### The degree of spin polarisation near the Fermi level and net spin moment per atom of crystals of space group Amm2

Below are calculated values for 6 crystals of space group Amm2. The table gives the degree of spin polarisation near the Fermi level and net spin moment per atom, computed with PBE in CP2K 2026.2. The structures used here were relaxed with PBEsol before these calculations were made. The mean atomic mass comes from the formula, not from the calculations.

```
crystal    degree of spin polarisation (%)  net moment per atom (μB)  mean atomic mass (u)
Fe3Pt2Re3                            24.36                     0.492                139.54
Fe3Mo3Sn2                             5.31                     0.895                 86.60
Mn5FeSn2                              4.15                     1.291                 70.99
TaMnB2                               32.83                     0.471                 64.38
NbMnB2                               37.57                     0.481                 42.37
VMnB2                                35.13                     0.393                 31.88
```

As a tendency, the degree of spin polarisation near the Fermi level is lower in crystals whose net spin moment per atom is larger. An exception to the trend: NbMnB2 has a larger net spin moment per atom than TaMnB2 (0.481 μB against 0.471 μB), but a higher degree of spin polarisation near the Fermi level (37.57 % against 32.83 %).